Cadmium-doped crystals: calculated distance to the site's neighbours, change in volume per atom and maximum gap near the Fermi level

Using VASP with PBE, we obtained the distance to the site's neighbours, change in volume per atom and maximum gap near the Fermi level of 17 cadmium-doped crystals, listed below.

| crystal | crystal structure | defect | mean distance to neighbours (Å) | change in volume (%) | max. gap near the Fermi level (eV) |
|---|---|---|---|---|---|
| AlGa3O6 | R3 | Cd-doped, cell of 40 atoms | 2.217 | 3.60 | 2.30 |
| Al2O3 | R-3c | Cd-doped, cell of 40 atoms | 2.191 | 3.49 | 4.72 |
| InGaZnO4 | R3m | Cd-doped, cell of 28 atoms | 2.170 | 3.07 | 0.86 |
| LaSc2AlO6 | R3 | Cd-doped, cell of 40 atoms | 2.349 | 2.72 | 3.92 |
| LiNbO3 | R-3 | Cd-doped, cell of 40 atoms | 2.314 | 2.71 | 3.62 |
| Ag2BrCl | Imma | Cd-doped, cell of 32 atoms | 2.753 | 2.39 | 0.68 |
| AgCl | R-3m | Cd-doped, −3% biaxial strain in the (111) plane, cell of 32 atoms | 2.701 | 1.87 | 0.75 |
| Li2ZnSnSe4 | I-4 | Cd-doped, cell of 32 atoms | 2.665 | 1.58 | 1.47 |
| YSc2N3 | C2/m | Cd-doped, cell of 24 atoms | 2.451 | 1.57 | 0.56 |
| GaP | zinc blende | Cd-doped, cell of 32 atoms | 2.520 | 1.28 | 1.39 |
| LiAgF2 | P3m1 | Cd-doped, cell of 36 atoms | 2.235 | 1.27 | 1.40 |
| CaLiIrH6 | F-43m | Cd-doped, cell of 36 atoms | 2.623 | 0.97 | 3.20 |
| ZnAl2Se4 | I-4 | Cd-doped, cell of 35 atoms | 2.646 | 0.83 | 2.01 |
| Sc5In3N8 | Cm | Cd-doped, cell of 32 atoms | 2.400 | 0.41 | 1.06 |
| Al2InN3 | Cmc2_1 | Cd-doped, cell of 24 atoms | 2.230 | 0.31 | 1.29 |
| MgTe | wurtzite | Cd-doped, cell of 36 atoms | 2.866 | 0.30 | 2.23 |
| Al2In3AsP4 | Cm | Cd-doped, cell of 30 atoms | 2.572 | -0.19 | 1.04 |

In this table, the distance to the site's neighbours and the maximum gap near the Fermi level show no clear relation.